A table of computed density and band gap for crystals of space group Cm

The table lists 8 crystals of space group Cm with their density and band gap. We calculated these values with r2SCAN, using the unnamed plane-wave code. We list the mean atomic mass for reference. It derives from the formula, not from the calculations.

```
crystal     density (g/cm³)  mean atomic mass (u)  band gap (eV)
Ta2CN                 14.51                  97.0           0.00
AlInAuAs3              6.22                  93.9           0.00
YScAsTe                5.58                  84.1           0.00
In6SbAs3P2             5.32                  91.4           0.20
Y2HfSiO7               5.16                  45.1           5.24
Y2ZrSiO7               4.23                  37.2           5.22
Y2TiSiO7               3.98                  33.3           4.83
Si9GeC2                2.92                  29.1           0.00
```

At 14.51 g/cm³, Ta2CN shows the highest density of the set. Si9GeC2 shows the lowest, with 2.92 g/cm³. A higher mean atomic mass usually goes with a higher density in this set.

In6SbAs3P2 and YScAsTe run against this trend. In6SbAs3P2 has the higher mean atomic mass (91.4 u against 84.1 u). Yet its density is lower (5.32 g/cm³ against 5.58 g/cm³). Density is mean atomic mass over volume per atom. For In6SbAs3P2, the mean atomic mass is larger than for YScAsTe, but the volume per atom is also larger, 28.56 Å³ against 25.03 Å³. The volume difference dominates. Hence In6SbAs3P2 is the less dense crystal. The density increases monotonically in Y2TiSiO7 3.98 g/cm³, Y2ZrSiO7 4.23 g/cm³, Y2HfSiO7 5.16 g/cm³, where one element goes down its group.